**Crystals of four elements and their mean nearest-neighbour distance, density and band gap**

For 9 crystals of four elements, the table gives the mean nearest-neighbour distance, density and band gap. The calculations used PBE as implemented in VASP 6.6.1.

| crystal | structure | mean nearest-neighbour distance (Å) | density (g/cm³) | band gap (eV) |
|---|---|---|---|---|
| CsK3Ta2Cl12 | P-4m2 | 2.678 | 3.220 | 0.0 |
| Al3Sb2As3P2 | R3m | 2.490 | 3.802 | 0.0 |
| Al3Ga3Sb5P | P3m1 | 2.613 | 4.499 | 0.0 |
| MnCoPdPt | P4mm | 2.549 | 12.370 | 0.0 |
| Co4Ni4Si3Ge | Pm | 2.317 | 7.840 | 0.0 |
| MgZnCd2O4 | P3m1 | 2.048 | 5.385 | 0.4 |
| Sc2GeSnTe5 | Cm | 2.886 | 5.483 | 0.5 |
| SiGe4SnN8 | Pm | 1.836 | 5.041 | 1.7 |
| Al5GaWO12 | P1 | 1.891 | 5.340 | 3.0 |

In this set, the density does not follow the band gap in any clear way. The density is highest for MnCoPdPt and lowest for CsK3Ta2Cl12. PBE usually gives volumes slightly larger than measured, and so densities slightly too low.